Minimum direct gaps of crystals that contain aluminium

For 12 crystals that contain aluminium we calculated the minimum direct gaps with HSE06@PBE in GPAW, and the results are gathered in the table below. The geometries were taken from an earlier relaxation with PBEsol. The mean atomic mass in the table was not calculated but simply worked out from each formula.

```
crystal,structure,minimum direct gap (eV),mean atomic mass (u)
Y3AlN4,Cmmm,1.6,44
AlGa2InO6,P-3m1,3.9,38
ZnAl2SiN4,Pm,4.0,25
TaNbAl2O8,Pnc2,5.0,38
MgZnAl4Se8,F-43m,2.6,59
AlGa2N3,P6_3mc,3.8,35
AlInP2,Pmc2_1,2.4,51
Zn2Al3InSe8,C2,2.7,68
YAl2InN4,Cm,3.1,39
Al2InSb3,P3m1,1.4,89
Al7GaN8,P3m1,4.9,23
AlInAs2,R3m,1.2,73
```

On the whole, the mean atomic mass runs against the minimum direct gap: where the minimum direct gap is larger, the mean atomic mass tends to be lower. Zn2Al3InSe8 and Y3AlN4 break the pattern: Zn2Al3InSe8 has the larger minimum direct gap of the two (2.7 eV versus 1.6 eV), and still its mean atomic mass (68 u) is higher than that of Y3AlN4 (44 u). Likewise, TaNbAl2O8 has a larger minimum direct gap than ZnAl2SiN4, with 5.0 eV against 4.0 eV, and still its mean atomic mass of 38 u is higher than the 25 u found for ZnAl2SiN4. The minimum direct gap ranges from 1.2 eV for AlInAs2 up to 5.0 eV for TaNbAl2O8. Averaged over the 3 crystals that contain gallium, the minimum direct gap is 4.2 eV, compared with 2.7 eV for the rest.